Data on films that contain niobium: work function and mean nearest-neighbour distance

This table gives work function and mean nearest-neighbour distance for 8 films that contain niobium. They were computed in Quantum ESPRESSO at the PBE level.

| crystal | crystal structure | film | work function (eV) | mean nearest-neighbour distance (Å) |
|---|---|---|---|---|
| NbSiC2(11-20) | P3m1 | 4.8 Å | 4.169 | 1.89 |
| Nb5VN3(010) | Cm | 9.1 Å | 3.779 | 2.06 |
| TaNbN2(10-10) | P-3m1 | 10.1 Å | 3.296 | 2.11 |
| Nb2CO(11-20) | P-6m2 | 6.0 Å | 3.948 | 2.14 |
| NbAs2(010) | C2/m | 3.4 Å | 5.018 | 2.46 |
| TiNbSi2Ge2(100) | C2 | 6.5 Å | 4.260 | 2.59 |
| NbAlRu2(110) | P4/mmm | 6.6 Å | 4.633 | 2.61 |
| NbW2(010) | Fmmm | 9.1 Å | 4.619 | 2.73 |

The work function and the mean nearest-neighbour distance tend to rise together: a larger work function usually goes with a larger mean nearest-neighbour distance. The tendency does not hold for NbSiC2(11-20) and TaNbN2(10-10). Although the work function of NbSiC2(11-20), 4.169 eV, is larger than that of TaNbN2(10-10), 3.296 eV, its mean nearest-neighbour distance of 1.89 Å is smaller than the 2.11 Å of TaNbN2(10-10). At 2.73 Å, the mean nearest-neighbour distance of NbW2(010) is the largest in the table. The smallest is that of NbSiC2(11-20), at 1.89 Å.